Listed here are 9 films that contain germanium together with their minimum direct gap and ionisation energy, each obtained from a PBEsol calculation in GPAW 26.7.0.

```
crystal       crystal structure             film  minimum direct gap (eV)  ionisation energy (eV)
Ge5C(100)                 I-4m2  5.6 Å, H-capped                      0.2                   3.952
GeSnTe2(110)             P4/mmm            6.1 Å                      0.5                   3.955
GeTe(11-20)                 R3m           10.4 Å                      0.6                   4.710
Si2Ge(11-20)               P3m1  5.9 Å, H-capped                      1.4                   4.732
GeSe(11-20)                 R3m            9.8 Å                      0.7                   4.735
MgGeP2(110)               I-42d            6.1 Å                      0.5                   5.307
ZrGeO4(100)                C2/m            5.6 Å                      3.7                   6.543
TiGeO4(001)              I4_1/a           10.2 Å                      2.8                   7.237
Zn2GeO4(110)              I-42d           10.1 Å                      1.8                   7.850
```

As a rule, though with some exceptions, the crystals with the higher ionisation energies also have the larger minimum direct gaps. Not every pair follows the pattern. For MgGeP2(110) and Si2Ge(11-20), the ionisation energies are 5.307 eV and 4.732 eV, so MgGeP2(110) has the higher ionisation energy, yet the minimum direct gaps are 0.5 eV and 1.4 eV, and the minimum direct gap of MgGeP2(110) is the smaller one. At 3.7 eV, the minimum direct gap of ZrGeO4(100) is the largest listed here. The smallest value, 0.2 eV, is that of Ge5C(100).